# The density, formation energy and mean nearest-neighbour distance of crystals that contain niobium

This table gathers the density, formation energy and mean nearest-neighbour distance of 12 crystals that contain niobium, all computed at the PBEsol level with VASP.

```
crystal    structure  density (g/cm³)  formation energy (eV/atom)  mean nearest-neighbour distance (Å)
LuYTaNbO8         P2              7.7                     -3.3086                                 1.97
Sr3ScNbO7       I4mm              5.1                     -3.1272                                 2.11
Ba2NbSbO6     P4/mmm              6.5                     -2.5181                                 2.23
ZrNb4N5         Immm              8.2                     -1.3726                                 2.18
TiNbCN         I-4m2              6.8                     -1.2263                                 2.14
TiNbS4        Pmn2_1              4.0                     -1.1081                                 2.39
NaNbS3           R3c              3.4                     -0.9180                                 2.39
TaNb3C4        Pm-3m              9.6                     -0.6535                                 2.22
Ta4NbW3C4         Pm             14.9                     -0.4436                                 2.14
HfNbNi2       P4/mmm             11.0                     -0.2292                                 2.66
NbCo2Ag        Pm-3m              9.8                      0.0965                                 2.53
Ta3Nb3Pb2        R32             13.7                      0.1505                                 2.73
```

Crystals with a higher formation energy tend, on the whole, to have a larger mean nearest-neighbour distance as well. The trend fails for Ta4NbW3C4 against Ba2NbSbO6: Ta4NbW3C4 leads in formation energy (-0.4436 eV/atom against -2.5181 eV/atom), but its mean nearest-neighbour distance is smaller (2.14 Å against 2.23 Å). A further departure from the trend concerns TaNb3C4 and TiNbS4. Although the formation energy of TaNb3C4 is higher, at -0.6535 eV/atom compared with -1.1081 eV/atom, its mean nearest-neighbour distance is smaller, with 2.22 Å against 2.39 Å for TiNbS4. The spread in formation energy is bounded by LuYTaNbO8, at -3.3086 eV/atom, and Ta3Nb3Pb2, at 0.1505 eV/atom. Separating out the 3 crystals that contain oxygen gives an average formation energy of -2.9846 eV/atom for this group and -0.6338 eV/atom for all others. A calculation of this type cannot establish that a crystal can be made, and some of those considered here are so far known only from theory.